Using VASP 6.6.1 with PBEsol, the outward shift of the neighbours, maximum shift of a host atom and defect formation energy were calculated for 10 point defects in crystals that contain magnesium. The table below shows what came out.

| crystal | crystal structure | defect | mean outward shift of neighbours (Å) | max. shift of a host atom (Å) | defect formation energy (eV) |
|---|---|---|---|---|---|
| MgZn5O6 | R3 | Zn vacancy (site 1 of 3), cell of 23 atoms | 0.21 | 0.22 | 5.74 |
| MgAlGaO4 | R3m | O vacancy (next to 1 Ga and 3 Mg), cell of 27 atoms | -0.15 | 0.70 | 5.56 |
| MgAlInO4 | R3m | O vacancy (next to 3 In and 1 Mg), cell of 27 atoms | -0.03 | 0.06 | 4.70 |
| MgSc2Se4 | spinel | Mg vacancy, cell of 27 atoms | -0.04 | 0.07 | 4.09 |
| Mg2Zn4Te3Se3 | P3m1 | Se vacancy (site 2 of 3), cell of 35 atoms | 0.06 | 0.90 | 3.11 |
| MgAl2C2 | P-3m1 | Mg-on-Al antisite, cell of 30 atoms | 0.10 | 0.11 | 2.10 |
| CaMgSi | Pnma | Mg vacancy, cell of 23 atoms | 0.05 | 0.23 | 1.95 |
| MgO | rock salt | O vacancy, cell of 53 atoms | 0.01 | 0.01 | 1.25 |
| YMg2 | P6_3/mmc | Mg-on-Y antisite, cell of 36 atoms | 0.00 | 0.05 | 0.26 |
| MgZn2O3 | P31m | Mg-on-Zn antisite (site 2 of 2), cell of 36 atoms | -0.01 | 0.03 | -2.43 |

If we compare the maximum shift of a host atom with the outward shift of the neighbours, no clear pattern appears. Knowing one of them here does not tell us much about the other. Of all the crystals in the table, the Zn vacancy in MgZn5O6 has the largest outward shift of the neighbours, at 0.21 Å, and the O vacancy in MgAlGaO4 has the smallest outward shift of the neighbours, at -0.15 Å. All defects in this section are neutral. Their energies refer to atoms being exchanged with the pure elements.